The table below lists 18 crystals of two elements with their mean nearest-neighbour distance, elastic constant C11 and elastic constant C44. All of these values come from CHGNet 0.3.0 calculations run in the chgnet package.

```
crystal,structure,mean nearest-neighbour distance (Å),C11 (GPa),C44 (GPa)
TiO2,rutile,1.965,246.87,92.44
NbB2,P6/mmm,2.015,374.81,70.30
Lu2O3,P-3m1,2.220,257.67,66.21
ZnO,rock salt,2.165,185.54,61.18
Cu3Pd,Cu3Au type,2.625,161.36,48.52
AlRu,CsCl type,2.597,263.58,44.99
CaCu5,P6/mmm,2.570,123.82,31.11
CoSi2,fluorite,2.322,196.14,25.94
NiF2,rutile,2.016,85.73,20.88
ZnS,zinc blende,2.359,70.53,20.18
InP,zinc blende,2.580,62.52,17.58
ZnSe,wurtzite,2.485,71.93,15.84
ZnAg,CsCl type,2.758,85.67,8.75
CdAg,WC type,2.977,61.64,7.98
Rb2Se,antifluorite,3.509,29.72,6.53
PbS,rock salt,3.006,37.49,5.89
LiGa,Fd-3m,2.717,17.97,5.12
LaIn3,Cu3Au type,3.390,48.44,4.05
```

In general, a higher elastic constant C44 comes with a higher elastic constant C11 in this table, with some exceptions. One pair that breaks the pattern is TiO2 and AlRu. The elastic constant C44 of TiO2 is 92.44 GPa and that of AlRu is 44.99 GPa, yet the elastic constant C11 of TiO2, 246.87 GPa, is lower than the 263.58 GPa of AlRu. Cu3Pd and CoSi2 break the pattern too. Cu3Pd has the higher elastic constant C44 of the two (48.52 GPa against 25.94 GPa), but its elastic constant C11 of 161.36 GPa is lower than the 196.14 GPa of CoSi2. If you scan the elastic constant C44 column, the top value belongs to TiO2 with 92.44 GPa and the bottom value to LaIn3 with 4.05 GPa.